We calculate the density of states near the Fermi level and Fermi velocity of 8 crystals that contain carbon. We use AM05 and run the calculations in VASP. The table below shows the results. We take the structures as relaxed with PBE. The formula fixes the mean atomic mass. The calculations do not produce it.

```
crystal	structure	mean atomic mass (u)	DOS within 0.2 eV of the Fermi level (states/eV per atom)	mean Fermi velocity (×10⁵ m/s)
TaNbCN	P3m1	74.97	0.526	3.7
MoC	WC type	53.98	0.216	5.5
NbMoCN	P3m1	53.72	0.192	3.5
NbC	NiAs type	52.46	0.491	4.1
NbVCN	P3m1	42.47	0.685	2.7
NbVC2	P-6m2	41.97	0.888	2.7
TiNbCN	P3m1	41.70	0.761	2.4
TiC	rock salt	29.94	0.154	5.6
```

The density of states near the Fermi level of NbVC2 is 0.888 states/eV per atom. This is the highest value here. The lowest value belongs to TiC, at 0.154 states/eV per atom. As a rule, a higher Fermi velocity comes with a lower density of states near the Fermi level. The rule is a tendency, not a law. An exception is NbC against NbMoCN. Its Fermi velocity is higher (4.1 ×10⁵ m/s against 3.5 ×10⁵ m/s), yet its density of states near the Fermi level is higher (0.491 states/eV per atom against 0.192 states/eV per atom).